Single layers: ionisation energy, electron affinity and in-plane Young's modulus

Below are the ionisation energy, electron affinity and in-plane Young's modulus of 11 single layers. All values come from calculations with PBEsol in ABINIT.

```
crystal  ionisation energy (eV)  electron affinity (eV)  in-plane Young's modulus (N/m)
MoTe2                     4.890                    3.72                            89.5
MoSe2                     5.338                    3.76                           115.1
GaTe                      5.341                    3.83                            59.4
PbI2                      6.327                    3.87                            13.6
BAs                       4.961                    4.22                           118.7
BSb                       4.583                    4.25                            88.2
PbBr2                     6.928                    4.26                            14.1
PbCl2                     7.242                    4.29                            15.8
BP                        5.164                    4.30                           136.1
ZrTe2                     5.518                    5.23                            50.2
SnSe2                     5.970                    5.24                            61.4
```

In general, a higher in-plane Young's modulus goes with a lower ionisation energy in this table. The tendency does not hold for BP and BSb. Of the two, BP has the higher in-plane Young's modulus (136.1 N/m against 88.2 N/m), while its ionisation energy is higher: 5.164 eV against 4.583 eV. Another exception is PbCl2 compared with PbI2. Although the in-plane Young's modulus of PbCl2 is higher (15.8 N/m versus 13.6 N/m), its ionisation energy (7.242 eV) is higher than that of PbI2 (6.327 eV). The 3 crystals that contain lead have a mean in-plane Young's modulus of 14.5 N/m, the others one of 89.8 N/m.